Debye temperature and volume per atom for a set of crystals that contain zinc

Using SevenNet 0.13.0 with SevenNet-l3i5, we obtained the Debye temperature and volume per atom of 9 crystals that contain zinc, listed below.

```
crystal	elastic Debye temperature (K)	volume per atom (Å³)
Zn4TeSeS2 (Cm)	243	23.41
Hf2ZnO5 (Cmcm)	371	13.65
Zn4AlInO7 (P6_3/mmc)	438	12.02
Mg3ZnSe4 (P4/mmm)	327	20.56
ZnCu2GeTe4 (Aem2)	181	28.25
Mg2Zn5CdO8 (Pm)	387	12.88
Zn3CdO4 (Pm-3m)	419	11.23
Zn2Cd2Se3S (Pm)	206	25.88
ZnSiO3 (R3c)	772	8.73
```

Among these crystals, ZnSiO3 has the highest Debye temperature (772 K) and ZnCu2GeTe4 the lowest (181 K). Crystals with a higher Debye temperature tend to have a smaller volume per atom. Compare Zn4AlInO7 and Zn3CdO4: the Debye temperature is higher for Zn4AlInO7 (438 K against 419 K), while the volume per atom of Zn4AlInO7 is larger (12.02 Å³ against 11.23 Å³). On average, the Debye temperature is 477 K for the 5 crystals that contain oxygen and 239 K for the others.